Here are 6 crystals of space group P2_1 with their volume per atom and lattice parameter b. The values come from SCAN calculations run in VASP 6.6.1.

```
crystal  volume per atom (Å³)  b (Å)
GeSn                     25.8  6.389
Ge5Pb                    23.2  6.155
SiGe5                    20.4  5.894
LuTaO4                   11.5  5.146
LuNbO4                   11.6  5.145
Al2NiPt                  13.1  4.732
```

At the top end for lattice parameter b is GeSn with 6.389 Å. At the bottom is Al2NiPt with 4.732 Å. Crystals with a larger lattice parameter b mostly have a larger volume per atom as well, though not in every case. One exception is LuTaO4 compared with Al2NiPt: the lattice parameter b of LuTaO4 is larger (5.146 Å against 4.732 Å), but its volume per atom is smaller, at 11.5 Å³ against 13.1 Å³. The 3 crystals that contain germanium have a mean lattice parameter b of 6.146 Å. The rest come to 5.008 Å.